We calculated the density and mean nearest-neighbour distance of 11 crystals that contain tungsten with PBE. The calculations used VASP 6.6.1. The table gives the results. Some of these crystals exist only on paper. The calculations do not show whether all of them can be made.

```
crystal    structure  density (g/cm³)  mean nearest-neighbour distance (Å)
TiWO5           Pmma             6.12                                1.880
Mn3WO8          C2/m             6.32                                1.923
ZrW2N3          P3m1            10.66                                1.995
TiWN            P31m            11.13                                2.082
BaSrCuWO6        I-4             7.03                                2.105
TiWN          P4/nmm            11.28                                2.158
NbW2CN2         P3m1            13.00                                2.189
Nb2WCN2         P3m1            10.46                                2.206
VW4Si9Ge        I4mm             8.99                                2.589
NaW7           P-4m2            16.43                                2.618
Hf3Ga2W3         R32            14.34                                2.671
```

The largest mean nearest-neighbour distance in the table belongs to Hf3Ga2W3 (2.671 Å). The smallest mean nearest-neighbour distance belongs to TiWO5 (1.880 Å). The mean nearest-neighbour distance largely follows the density. Crystals with a higher density mostly show a larger mean nearest-neighbour distance. An exception is TiWN (P31m). Its density of 11.13 g/cm³ is higher than the 8.99 g/cm³ of VW4Si9Ge. Its mean nearest-neighbour distance of 2.082 Å is smaller than the 2.589 Å of VW4Si9Ge.